**Defect formation energy, outward shift of the neighbours and maximum shift of a host atom of titanium vacancies**

Here we compare 9 titanium vacancies by their defect formation energy, outward shift of the neighbours and maximum shift of a host atom. All values come from calculations with PET-OMAD-S in UPET 0.3.1.

| crystal | crystal structure | defect | defect formation energy (eV) | mean outward shift of neighbours (Å) | max. shift of a host atom (Å) |
|---|---|---|---|---|---|
| ZrTiCN | R3m | Ti vacancy, cell of 27 atoms | 6.43 | 0.12 | 0.1 |
| Ti4CN | Cmmm | Ti vacancy (next to 1 C and 2 N), cell of 23 atoms | 4.02 | 0.09 | 0.1 |
| Ti4Al2CN | P-3m1 | Ti vacancy (next to 3 N), cell of 31 atoms | 3.57 | 0.07 | 0.1 |
| Ti3NbSi2C2 | Pmm2 | Ti vacancy (site 1 of 3), cell of 31 atoms | 3.50 | 0.18 | 0.2 |
| TiMo2Si6 | C222 | Ti vacancy, cell of 35 atoms | 3.27 | −0.06 | 0.1 |
| HfTiRuN3 | P3m1 | Ti vacancy, cell of 23 atoms | 2.55 | 0.07 | 0.1 |
| TiNbAl6 | Cmmm | Ti vacancy, cell of 31 atoms | 2.37 | −0.02 | 0.1 |
| TiAl3 | I4/mmm | Ti vacancy, cell of 35 atoms | 0.72 | −0.02 | 0.2 |
| Ti5Te4 | I4/m | Ti vacancy (12-fold site), cell of 26 atoms | 0.58 | −0.03 | 0.1 |

When we move to crystals whose defect formation energy is higher, the outward shift of the neighbours mostly becomes larger too. Compare the Ti vacancy in TiMo2Si6 with the Ti vacancy in TiAl3: the defect formation energy is 3.27 eV for the Ti vacancy in TiMo2Si6 and 0.72 eV for the Ti vacancy in TiAl3, while the outward shift of the neighbours is −0.06 Å and −0.02 Å. So the crystal with the higher defect formation energy here has the smaller outward shift of the neighbours.

The defect energies refer to neutral defects, with atoms exchanged with the pure elements.